## Survey of crystals that contain sulfur with respect to band gaps

Calculations with HSE06 in the unnamed plane-wave code were carried out for 12 crystals that contain sulfur. The table gives the resulting band gaps. Prior to these calculations, all structures were relaxed with r2SCAN. Unlike the other columns, the mean atomic mass is derived from the formula alone and was not calculated.

| crystal | mean atomic mass (u) | band gap (eV) |
|---|---|---|
| V5S4 (I4/m) | 42.55 | 0.0 |
| Na2Cu4S3 (C2/m) | 44.04 | 0.8 |
| ZnS (zinc blende) | 48.72 | 3.4 |
| Cr2CdS4 (spinel) | 49.23 | 2.0 |
| Y2S3 (P-3m1) | 54.80 | 2.6 |
| Cu2ZnSnS4 (P-42c) | 54.93 | 1.3 |
| Nb6PbS16 (Amm2) | 55.55 | 0.0 |
| Zr4HfS10 (Immm) | 57.60 | 0.5 |
| NaLi2TaSe3S (Cm) | 60.85 | 3.6 |
| AgGePS (R3m) | 60.88 | 0.6 |
| HfSnS4 (Imma) | 70.91 | 1.2 |
| Cd3TeS2 (P3m1) | 88.16 | 0.8 |

For the crystals listed, the band gap gives no reliable indication of the mean atomic mass.